### Calculated effective electron mass and band gap of crystals that contain tellurium

This section collects effective electron mass and band gap for 9 crystals that contain tellurium. The values are results of optB88-vdW calculations carried out with CP2K. These calculations start from structures that had previously been relaxed with r2SCAN. The mean atomic mass listed in the table is not a calculated result. It follows directly from the chemical formula.

<table>
<tr><th>crystal</th><th>structure</th><th>mean atomic mass (u)</th><th>electron mass (mₑ)</th><th>band gap (eV)</th></tr>
<tr><td>BaTeF6</td><td>Fdd2</td><td>47.4</td><td>3.669</td><td>5.215</td></tr>
<tr><td>SrTe2C2N2</td><td>C2/c</td><td>56.4</td><td>1.047</td><td>2.340</td></tr>
<tr><td>Mg3ZnTeSe3</td><td>Imma</td><td>62.9</td><td>0.502</td><td>0.670</td></tr>
<tr><td>Mg6Zn2Te7Se</td><td>Imm2</td><td>78.0</td><td>0.266</td><td>0.407</td></tr>
<tr><td>Zn3CdTeSe3</td><td>R3m</td><td>84.1</td><td>0.073</td><td>0.728</td></tr>
<tr><td>Zn3CdTe2Se2</td><td>Cmm2</td><td>90.2</td><td>0.069</td><td>0.650</td></tr>
<tr><td>Zn3CdTe3Se</td><td>R3m</td><td>96.3</td><td>0.068</td><td>0.755</td></tr>
<tr><td>ZnCd4Te5</td><td>R3m</td><td>115.3</td><td>0.060</td><td>0.644</td></tr>
<tr><td>ZnPb2Te2Se</td><td>P3m1</td><td>135.7</td><td>0.194</td><td>0.430</td></tr>
</table>

When the crystals are compared pairwise, the one with the higher mean atomic mass mostly has the smaller effective electron mass. Not every pair follows the rule. For ZnPb2Te2Se the mean atomic mass is 135.7 u and for Zn3CdTe2Se2 it is 90.2 u, yet the effective electron mass of ZnPb2Te2Se (0.194 mₑ) is larger than that of Zn3CdTe2Se2 (0.069 mₑ). The effective electron mass ranges from 0.060 mₑ for ZnCd4Te5 to 3.669 mₑ for BaTeF6.